For 10 crystals of three elements, we calculated the mean nearest-neighbour distance, density, minimum direct gap and formation energy with PBE+D3(BJ), using CP2K. The results are collected in the table.

```
crystal   structure  mean nearest-neighbour distance (Å)  density (g/cm³)  minimum direct gap (eV)  formation energy (eV/atom)
Al4As3P        Pmm2                                 2.41             3.41                      1.4                      -0.463
Cs3BiCl6      Fm-3m                                 3.06             3.26                      3.9                      -1.739
B2PN          P-4m2                                 1.73             3.21                      0.5                      -0.393
NaIF2          R-3m                                 2.15             3.53                      2.5                      -1.749
KLi7O4        P-43m                                 2.06             2.13                      4.3                      -1.646
Ga2InP3       I-4m2                                 2.41             4.35                      1.1                      -0.354
MgSiO3          R3c                                 1.82             3.91                      5.2                      -2.654
InAg7O4        P2/m                                 2.11             7.07                      0.9                      -0.081
CsGaS2         C2/c                                 2.64             3.53                      3.1                      -1.186
MgZn4O5         R3m                                 1.99             5.00                      0.9                      -1.666
```

Of all crystals in the table, MgSiO3 has the largest minimum direct gap (5.2 eV), and B2PN has the smallest minimum direct gap (0.5 eV). Crystals with a larger minimum direct gap tend to have a lower formation energy.

KLi7O4 and NaIF2 go against this tendency. The minimum direct gap is 4.3 eV for KLi7O4 and 2.5 eV for NaIF2, so it is larger for KLi7O4, but the formation energy of KLi7O4 is higher: -1.646 eV/atom compared with -1.749 eV/atom. The 3 crystals that contain phosphorus have a mean minimum direct gap of 1.0 eV, the others one of 3.0 eV.